# Calculated volume per atom and Young's modulus for crystals of space group Fm-3m

This table covers 10 crystals of space group Fm-3m. For each, the volume per atom and Young's modulus were computed with PBEsol. GPAW was used.

```
crystal    volume per atom (Å³)  Young's modulus (GPa)
Ba2ZnWO6                 13.270                 165.22
Ba2YTaO6                 14.942                 218.97
Ba2YBiO6                 15.716                 186.30
K2NaInF6                 15.760                  57.55
Rb2NaInF6                16.339                  58.11
Cs2NaInF6                17.453                  51.26
TaNb3                    17.527                 123.44
LuYF6                    19.774                  86.09
CsGaCl3                  27.681                  33.18
SrLi3                    29.552                   4.25
```

At the top of the range in Young's modulus stands Ba2YTaO6, with 218.97 GPa. At the bottom stands SrLi3, with 4.25 GPa. When the crystals are compared, a larger volume per atom is usually matched by a lower Young's modulus. One exception is TaNb3 compared with K2NaInF6: TaNb3 has the larger volume per atom of the two (17.527 Å³ against 15.760 Å³), yet its Young's modulus is higher (123.44 GPa against 57.55 GPa). A mean Young's modulus of 190.16 GPa is obtained for the 3 crystals that contain barium. The remaining crystals give 59.13 GPa. Compare Ba2YBiO6 and K2NaInF6. Their volume per atom is close (15.716 Å³, 15.760 Å³). Their Young's modulus clearly differs (186.30 GPa, 57.55 GPa). Consider K2NaInF6 57.55 GPa, Rb2NaInF6 58.11 GPa, Cs2NaInF6 51.26 GPa. One element is replaced by the next one down its group. The Young's modulus does not change in one direction.